For 9 point defects in crystals that contain germanium, the maximum gap near the Fermi level and maximum atomic spin moment were obtained from PBE+D3 calculations carried out with SIESTA, and the results are collected in the following table. The atomic positions and cell shapes had been optimized beforehand with PBEsol.

```
crystal,crystal structure,defect,max. gap near the Fermi level (eV),max. spin moment of an atom (μB)
Si3Ge3N8,Pm,"Ge vacancy (site 3 of 3), cell of 27 atoms",2.738,0.845
GeSn3O8,Immm,"Sn vacancy (site 1 of 2), cell of 23 atoms",0.881,0.622
Si5GeN8,R-3m,"N interstitial, cell of 29 atoms",0.450,0.606
SiGe2SnO8,Immm,"Ge vacancy, cell of 35 atoms",1.619,0.565
SiGeO4,C222_1,"Bi-doped, cell of 24 atoms",3.206,0.278
Mg2SiGeN4,Pc,"Bi-doped, cell of 32 atoms",1.549,0.233
GeO2,P4_12_12,25% Ga,3.209,0.220
Ge3N4,I-43d,"N vacancy, cell of 27 atoms",0.892,0.149
SiGe5N8,F-43m,"Ga-doped, cell of 28 atoms",1.968,0.121
```

Within this set, the maximum atomic spin moment does not follow the maximum gap near the Fermi level in any recognizable way. With maximum gaps near the Fermi level of 0.881 eV and 0.892 eV, the Sn vacancy in GeSn3O8 and the N vacancy in Ge3N4 are almost alike in this respect, whereas their maximum atomic spin moments, 0.622 μB and 0.149 μB, are clearly apart.